**Table of distance to the site's neighbours and change in volume per atom for point defects in crystals that contain cobalt**

We calculated the distance to the site's neighbours and change in volume per atom of 10 point defects in crystals that contain cobalt. The method was SevenNet-l3i5, and the program was SevenNet 0.13.0.

| crystal | crystal structure | defect | mean distance to neighbours (Å) | change in volume (%) |
|---|---|---|---|---|
| FeCo | CsCl type | Rh-doped, cell of 32 atoms | 2.502 | −2.02 |
| Co5Ni4Pd | P3m1 | 8.33% Fe | 2.506 | 0.14 |
| MnAlCo2 | Heusler | 25% Ni | 2.506 | 0.90 |
| Co2NiCu3 | P-3m1 | 12.5% Pd | 2.555 | 1.20 |
| FeCo5 | P-6m2 | 20% Al | 2.549 | 7.64 |
| Co | hcp | 2.78% Zn | 2.529 | 0.91 |
| FeCo2O4 | Imma | 12.5% Mn | 2.024 | 0.30 |
| Al7Co | P2/m | 14.3% Ge | 2.911 | 2.74 |
| Co6WMo | P-6m2 | 16.7% Ni | 2.539 | 0.22 |
| Fe3Co | P4/mmm | 25% Pd | 2.560 | 2.97 |

The distance to the site's neighbours and the change in volume per atom tend to rise together. A larger distance to the site's neighbours usually comes with a larger change in volume per atom. FeCo2O4 with 12.5% Mn and Co5Ni4Pd with 8.33% Fe are a counterexample. With 2.506 Å against 2.024 Å, Co5Ni4Pd with 8.33% Fe has the larger distance to the site's neighbours. But its change in volume per atom is smaller: 0.14 %, against 0.30 % for FeCo2O4 with 12.5% Mn. The same happens with Al7Co with 14.3% Ge and FeCo5 with 20% Al. Here Al7Co with 14.3% Ge has the larger distance to the site's neighbours (2.911 Å, while FeCo5 with 20% Al has 2.549 Å). Still, Al7Co with 14.3% Ge has the smaller change in volume per atom: 2.74 % against 7.64 %. Of all crystals here, Al7Co with 14.3% Ge has the largest distance to the site's neighbours. Its value is 2.911 Å. The smallest distance to the site's neighbours belongs to FeCo2O4 with 12.5% Mn, with 2.024 Å.